Here we look at 14 point defects in crystals that contain copper. Their distance to the site's neighbours and change in volume per atom, given in the table, come from calculations with PET-OMat-S carried out in UPET.

| crystal | crystal structure | defect | mean distance to neighbours (Å) | change in volume (%) |
|---|---|---|---|---|
| InCuO2 | R-3m | Mg-doped, cell of 28 atoms | 2.147 | -2.35 |
| InCuSe2 | I-42d | Ge-doped, cell of 32 atoms | 2.604 | -0.51 |
| MgCuSb | half-Heusler | 12.5% Ag | 2.707 | -0.15 |
| Cu | fcc | 3.7% Ag | 2.614 | 2.01 |
| MgCu2O3 | Pmmn | 16.7% N | 2.075 | -0.05 |
| Cr2CuSe4 | spinel | Al-doped, cell of 28 atoms | 2.420 | 2.02 |
| Cu3N | ReO3 type | Ag-doped, cell of 32 atoms | 2.068 | 1.80 |
| Cu2HgSnS4 | I-42m | Bi-doped, cell of 32 atoms | 2.677 | 1.51 |
| Al2CuIr | Cmme | Fe-doped, cell of 32 atoms | 2.698 | -0.25 |
| TiAl4Cu | Cmmm | Li-doped, cell of 24 atoms | 2.660 | 0.90 |
| BaGa4Cu3 | P4/mmm | 8.33% Co | 2.485 | -1.13 |
| Cu2ZnSnSe4 | I-4 | 12.5% Ir | 2.414 | -1.04 |
| AlCuO2 | R-3m | Ge-doped, cell of 28 atoms | 1.937 | 1.46 |
| Co2Cu | P2/m | 12.5% Pd | 2.563 | 1.52 |

Of all the crystals in the table, MgCuSb with 12.5% Ag has the largest distance to the site's neighbours, 2.707 Å, and Ge-doped AlCuO2 the smallest, 1.937 Å. Sorting the crystals by distance to the site's neighbours leaves the change in volume per atom scattered, so within this table the two are not clearly related.